Table: minimum direct gap and electron affinity of films with (110) faces

Using GPAW 26.7.0 at the PBE0@PBE level, we calculated the minimum direct gap and electron affinity of 10 films with (110) faces. The values are listed below. Each crystal structure was first relaxed with PBE, and the calculations were then performed on the relaxed structures.

| crystal | crystal structure | film | minimum direct gap (eV) | electron affinity (eV) |
|---|---|---|---|---|
| NaCl(110) | rock salt | 18.1 Å | 6.381 | 1.33 |
| SrCO3(110) | Pnma | 5.6 Å | 6.005 | 1.66 |
| Rb2BrCl(110) | P4/mmm | 8.7 Å | 5.700 | 0.98 |
| CsKSnCl6(110) | F-43m | 7.4 Å | 4.879 | 3.72 |
| Na2HgO2(110) | I4/mmm | 7.4 Å | 4.282 | 2.26 |
| ZnO(110) | zinc blende | 4.9 Å | 3.899 | 3.91 |
| TlI(110) | rock salt | 7.6 Å | 3.471 | 2.80 |
| CdTe(110) | zinc blende | 14.0 Å | 2.469 | 3.64 |
| InP(110) | zinc blende | 6.3 Å | 2.413 | 4.02 |
| GaP(110) | zinc blende | 5.8 Å | 2.291 | 4.40 |

Of the crystals in the table, NaCl(110) has the largest minimum direct gap (6.381 eV) and GaP(110) the smallest minimum direct gap (2.291 eV). As the minimum direct gap becomes larger, the electron affinity mostly becomes smaller, with some exceptions. The trend does not hold everywhere. Compare CsKSnCl6(110) and TlI(110), with a minimum direct gap of 4.879 eV and 3.471 eV respectively. Although CsKSnCl6(110) has the larger minimum direct gap, its electron affinity of 3.72 eV is larger than the 2.80 eV found for TlI(110).